### The electron affinity and minimum direct gap of films with (11-20) faces that contain phosphorus

In the table that follows, 16 films with (11-20) faces that contain phosphorus are listed together with their electron affinity and minimum direct gap, as calculated with LDA in CP2K 2026.2. The structures used here had previously been relaxed with PBEsol.

```
crystal            crystal structure    film  electron affinity (eV)  minimum direct gap (eV)
AlIn2Sb2P(11-20)                P3m1   6.5 Å                    4.75                      0.4
AlIn4Sb2P3(11-20)                R3m   6.4 Å                    4.83                      0.5
Ga5As2P3(11-20)                  R3m   5.9 Å                    5.10                      0.5
Ga5As4P(11-20)                   R3m   6.0 Å                    4.96                      0.5
In2PN(11-20)                    P3m1   5.7 Å                    4.90                      0.7
AlGaPN(11-20)                   P3m1   8.7 Å                    4.42                      0.7
In3AsP2(11-20)                  P3m1   6.3 Å                    4.79                      0.8
AlGa4P2N3(11-20)                 R3m   5.1 Å                    4.53                      0.8
B2PN(11-20)                     P3m1   7.2 Å                    4.18                      1.1
AlInAsP(11-20)                   R3m  10.2 Å                    4.48                      1.2
Al4AsP3(11-20)                   R3m   7.8 Å                    4.53                      1.5
AlGa3As3P(11-20)                 R3m   7.9 Å                    4.21                      1.5
GaInP2(11-20)                    R3m   8.0 Å                    4.23                      1.5
GaInSbP(11-20)                  P3m1   4.2 Å                    3.91                      1.6
AlInP2(11-20)                   P3m1  10.0 Å                    4.23                      1.7
GaIn2As2P(11-20)                P3m1   4.2 Å                    3.78                      1.8
```

The minimum direct gap ranges from 0.4 eV for AlIn2Sb2P(11-20) to 1.8 eV for GaIn2As2P(11-20). In general, a larger minimum direct gap is accompanied by a smaller electron affinity, although the relation is not strict. An exception is provided by In2PN(11-20) and AlIn2Sb2P(11-20). The minimum direct gap is larger for In2PN(11-20), at 0.7 eV compared with 0.4 eV, yet the electron affinity of In2PN(11-20) is larger, at 4.90 eV compared with 4.75 eV. Al4AsP3(11-20) and B2PN(11-20) constitute a further case in which the tendency is not obeyed. Despite the larger minimum direct gap of Al4AsP3(11-20) (1.5 eV, as against 1.1 eV), the electron affinity calculated for Al4AsP3(11-20), 4.53 eV, is larger than the 4.18 eV of B2PN(11-20).